### Table of densities of states near the Fermi level for crystals of space group P-4m2

Calculations with r2SCAN in GPAW give the densities of states near the Fermi level of the 9 crystals of space group P-4m2 listed below. The column of mean atomic masses is derived from the formulas rather than computed.

```json
[
  {"crystal": "AlSbAs2", "mean atomic mass (u)": 75, "DOS within 0.2 eV of the Fermi level (states/eV per atom)": 0.32},
  {"crystal": "WSiGe2", "mean atomic mass (u)": 89, "DOS within 0.2 eV of the Fermi level (states/eV per atom)": 0.94},
  {"crystal": "Mg2Co3Ni3C2", "mean atomic mass (u)": 43, "DOS within 0.2 eV of the Fermi level (states/eV per atom)": 0.59},
  {"crystal": "TiTaCo3Ru3", "mean atomic mass (u)": 89, "DOS within 0.2 eV of the Fermi level (states/eV per atom)": 1.13},
  {"crystal": "Ta5NbSb2", "mean atomic mass (u)": 155, "DOS within 0.2 eV of the Fermi level (states/eV per atom)": 0.34},
  {"crystal": "Cu2NF", "mean atomic mass (u)": 40, "DOS within 0.2 eV of the Fermi level (states/eV per atom)": 0.32},
  {"crystal": "Li2CrSe2", "mean atomic mass (u)": 45, "DOS within 0.2 eV of the Fermi level (states/eV per atom)": 0.41},
  {"crystal": "La2ZnAgSb4", "mean atomic mass (u)": 117, "DOS within 0.2 eV of the Fermi level (states/eV per atom)": 0.18},
  {"crystal": "Ti2CuSb3", "mean atomic mass (u)": 87, "DOS within 0.2 eV of the Fermi level (states/eV per atom)": 0.70}
]
```

The density of states near the Fermi level ranges from 0.18 states/eV per atom for La2ZnAgSb4 to 1.13 states/eV per atom for TiTaCo3Ru3. Knowing the mean atomic mass of a crystal here says little about its density of states near the Fermi level.